# Point defects in crystals that contain germanium: maximum atomic spin moment and maximum gap near the Fermi level

We ran PBE calculations in Quantum ESPRESSO for 12 point defects in crystals that contain germanium, and the table gives their maximum atomic spin moment and maximum gap near the Fermi level.

```
crystal   crystal structure                                     defect  max. spin moment of an atom (μB)  max. gap near the Fermi level (eV)
SiGe5N8                 I-4                                     10% Ga                             0.072                                1.90
Si4GeC5                  Cm  C vacancy (site 3 of 5), cell of 29 atoms                             0.086                                1.19
TiGeO4                 Pnc2                 Al-doped, cell of 24 atoms                             0.182                                2.35
Y2SiGeO7                 Cm                 Cl-doped, cell of 33 atoms                             0.128                                1.82
CrGeTe3                   –          Sc-doped, sheet, cell of 30 atoms                             3.057                                0.37
Si5GeN8                  Pm  N vacancy (site 1 of 8), cell of 27 atoms                             0.097                                1.41
Si3GeO8                  C2                                    12.5% N                             0.553                                3.14
Ge3N4                 Fd-3m                 In-doped, cell of 28 atoms                             0.097                                1.42
SiGeO4               C222_1                                    6.25% N                             0.551                                2.55
Si3Ge3N8                 C2  N vacancy (site 2 of 4), cell of 27 atoms                             0.093                                0.78
HfGeO4                 Cmmm               Ge vacancy, cell of 23 atoms                             0.836                                2.57
Rb2GeS3                C2/m                                    5.56% N                             0.576                                1.14
```

For the maximum atomic spin moment, the two ends of the table are SiGe5N8 with 10% Ga at 0.072 μB and Sc-doped CrGeTe3 at 3.057 μB. The maximum gaps near the Fermi level do not follow the maximum atomic spin moments in any recognisable pattern. A mean maximum atomic spin moment of 0.226 μB holds for the 7 crystals that contain silicon, compared with 0.950 μB for the others.